**Crystals of space group I-42m that contain oxygen: calculated lattice parameter c and mean nearest-neighbour distance**

For 6 crystals of space group I-42m that contain oxygen, the lattice parameter c and mean nearest-neighbour distance given below were computed with UPET 0.3.1 at the PET-OMat-S+D3(BJ) level. Unlike the other columns, the mean atomic mass is determined by the formula alone and not by the calculations.

```
crystal   c (Å)  mean atomic mass (u)  mean nearest-neighbour distance (Å)
Zr3GeO8  10.496                    40                               1.9537
HfTi3O8  10.382                    38                               1.9029
Hf3TiO8  10.376                    59                               1.9766
Na3VO4    9.570                    23                               1.9506
CaZn3O4   9.274                    38                               2.0211
MgZn3O4   9.165                    36                               1.9789
```

Among the crystals considered, Zr3GeO8 has the largest lattice parameter c (10.496 Å), while MgZn3O4 has the smallest (9.165 Å). The data indicate an inverse tendency: where the mean nearest-neighbour distance is larger, the lattice parameter c is mostly smaller. One departure from the trend concerns Zr3GeO8 and HfTi3O8: the mean nearest-neighbour distance of Zr3GeO8 is larger (1.9537 Å versus 1.9029 Å), yet its lattice parameter c (10.496 Å) is larger than that of HfTi3O8 (10.382 Å).